**Films with (10-10) faces and their calculated electron affinity, ionisation energy and minimum direct gap**

The table lists the electron affinity, ionisation energy and minimum direct gap of 6 films with (10-10) faces, as calculated with rVV10 in VASP 6.6.1. The calculations were performed on structures previously relaxed at the PBEsol level.

| crystal | crystal structure | film | electron affinity (eV) | ionisation energy (eV) | minimum direct gap (eV) |
|---|---|---|---|---|---|
| MgZnSe2(10-10) | P6_3mc | 10.6 Å | 4.757 | 6.10 | 1.34 |
| SiGe5C6(10-10) | P31m | 9.5 Å | 4.243 | 4.65 | 0.72 |
| InSb(10-10) | – | 12 Å, Sb at the surface | 4.117 | 4.61 | 0.49 |
| In3Sb2As(10-10) | – | 12 Å, As at the surface | 4.424 | 4.85 | 0.43 |
| In3Sb2P(10-10) | – | 12 Å, P at the surface | 4.672 | 4.99 | 0.31 |
| In3BiSb2(10-10) | – | 12 Å, Bi at the surface | 3.904 | 4.19 | 0.29 |

Among the crystals listed, MgZnSe2(10-10) has the largest electron affinity, at 4.757 eV, and In3BiSb2(10-10) the smallest, at 3.904 eV. When the crystals are sorted by ionisation energy, they appear in exactly the same order as when sorted by electron affinity.